### Crystals of space group C2: maximum zone-centre phonon frequency without LO shift and bulk modulus

Below are 14 crystals of space group C2. The maximum zone-centre phonon frequency without LO shift and bulk modulus shown for them are SevenNet-l3i5 results from SevenNet 0.13.0. The mean atomic mass needs no calculation of this kind. You can read it off the formula.

| crystal | max. phonon at Γ, no LO shift (cm⁻¹) | mean atomic mass (u) | bulk modulus (GPa) |
|---|---|---|---|
| Lu2TaNbO8 | 790 | 62.65 | 153.22 |
| MgSi2SnO7 | 1115 | 28.29 | 149.70 |
| TiVSi3Ge | 426 | 42.62 | 150.53 |
| Cu3Si2GeP6 | 472 | 42.11 | 88.95 |
| V2MnNiO7 | 841 | 29.77 | 107.07 |
| Al7As4P3 | 412 | 41.53 | 77.34 |
| Si3Ge2SnN8 | 924 | 32.88 | 204.04 |
| PtSn3Se2S6 | 304 | 75.13 | 34.42 |
| LuYTa2O8 | 794 | 62.81 | 151.41 |
| YSc4AlN6 | 657 | 31.65 | 197.67 |
| Zr3Hf3O2 | 330 | 105.14 | 136.33 |
| ScGaSi2O7 | 1091 | 25.71 | 157.03 |
| Ga2In3As5 | 218 | 85.85 | 52.39 |
| K4IrRuO6 | 517 | 45.47 | 93.74 |

Now compare the maximum zone-centre phonon frequency without LO shift with the bulk modulus. Crystals whose maximum zone-centre phonon frequency without LO shift is higher mostly have a higher bulk modulus too. This is a tendency, not a strict rule. Compare MgSi2SnO7 with YSc4AlN6. The maximum zone-centre phonon frequency without LO shift is 1115 cm⁻¹ for MgSi2SnO7 and 657 cm⁻¹ for YSc4AlN6. The bulk modulus is 149.70 GPa for MgSi2SnO7 and 197.67 GPa for YSc4AlN6. So here the trend breaks, since the bulk modulus of MgSi2SnO7 is lower. Likewise for Cu3Si2GeP6 compared with Zr3Hf3O2. The higher maximum zone-centre phonon frequency without LO shift belongs to Cu3Si2GeP6, with 472 cm⁻¹ against 330 cm⁻¹. Its bulk modulus should then follow the tendency. Instead it is lower, with 88.95 GPa against 136.33 GPa for Zr3Hf3O2. In the table, Si3Ge2SnN8 has the highest bulk modulus. That value is 204.04 GPa. At the other end sits PtSn3Se2S6, with 34.42 GPa.